Table of crystals of space group P6_3/mmc with their Poisson's ratio, elastic constant C33 and band gap

For 6 crystals of space group P6_3/mmc, the table gives the Poisson's ratio, elastic constant C33 and band gap that r2SCAN+rVV10 calculations in the unnamed plane-wave code yield.

\begin{tabular}{lrrr}
\hline
crystal & Poisson's ratio & C33 (GPa) & band gap (eV) \\
\hline
CrB2 & 0.17 & 723.14 & 0.000 \\
WB2 & 0.22 & 715.01 & 0.000 \\
MoB2 & 0.20 & 706.74 & 0.000 \\
WS2 & 0.21 & 48.82 & 1.128 \\
BP & 0.22 & 27.26 & 0.832 \\
GaP & 0.30 & 17.59 & 0.895 \\
\hline
\end{tabular}

Crystals with a higher elastic constant C33 mostly have a smaller band gap. The tendency does not hold for WS2 and BP. Although WS2 has a higher elastic constant C33 (48.82 GPa against 27.26 GPa), its band gap is larger than that of BP (1.128 eV against 0.832 eV).